The table lists 11 crystals that contain palladium with their Fermi velocity and density of states near the Fermi level, calculated with AM05 in VASP 6.6.1. Prior to these calculations, all structures had been relaxed with PBEsol. Mean atomic masses are taken from the formulas, not from the calculations.

\begin{tabular}{lrrrr}
\hline
crystal & structure & mean Fermi velocity (×10⁵ m/s) & DOS within 0.2 eV of the Fermi level (states/eV per atom) & mean atomic mass (u) \\
\hline
PdPt3 & Cmmm & 3.280 & 1.8 & 172.91 \\
SrPdO2 & P4/mmm & 2.544 & 0.5 & 56.51 \\
CoPdSiGe & P4mm & 3.294 & 0.5 & 66.52 \\
Mn2PdPt & F-43m & 2.989 & 1.1 & 102.84 \\
PdPtSiGe & P4mm & 8.055 & 0.2 & 100.55 \\
NiPdSiGe & Pmm2 & 6.481 & 0.3 & 66.46 \\
PdSe & NiAs type & 4.856 & 0.5 & 92.70 \\
CoNiPd2 & P3m1 & 2.812 & 1.2 & 82.62 \\
CoPd & CsCl type & 2.345 & 1.7 & 82.68 \\
FeCoNiPd & P2/m & 3.140 & 0.9 & 69.97 \\
AuPd & R-3m & 5.171 & 0.6 & 151.69 \\
\hline
\end{tabular}

The density of states near the Fermi level and the Fermi velocity tend to move in opposite directions. Against the tendency, the Fermi velocity of PdPt3 is higher than that of SrPdO2 (3.280 ×10⁵ m/s against 2.544 ×10⁵ m/s), although PdPt3 has the higher density of states near the Fermi level (1.8 states/eV per atom against 0.5 states/eV per atom). A further exception is found for AuPd and CoPdSiGe: AuPd has the higher density of states near the Fermi level (0.6 states/eV per atom against 0.5 states/eV per atom), yet its Fermi velocity is higher than that of CoPdSiGe (5.171 ×10⁵ m/s against 3.294 ×10⁵ m/s). The highest Fermi velocity in the table is found for PdPtSiGe (8.055 ×10⁵ m/s), the lowest for CoPd (2.345 ×10⁵ m/s).